Below are r2SCAN values of volume per atom and minimum direct gap for 9 crystals of space group P1, all calculated with GPAW.

```
crystal      volume per atom (Å³)  minimum direct gap (eV)
ZrGe2S2O4                    17.5                    2.981
SiGeO4                       17.9                    5.124
TiGe2S2O4                    17.7                    2.658
SiGeSnO6                     14.3                    3.837
Al5Ga3As8                    22.9                    1.787
Ge2SnS2O4                    17.8                    2.291
ZnCu2SnSe3S                  22.3                    0.203
ZrZnCu2Se3S                  22.2                    1.386
Si11GeN16                    10.7                    5.068
```

Across the table, a larger volume per atom generally occurs with a smaller minimum direct gap. The trend does not hold for SiGeO4 and ZrGe2S2O4, among others: SiGeO4 has the larger volume per atom of the two (17.9 Å³ against 17.5 Å³) but a larger minimum direct gap (5.124 eV against 2.981 eV). Grouping the crystals by whether they contain germanium gives a mean volume per atom of 16.0 Å³ for the 6 that do and 22.5 Å³ for the others.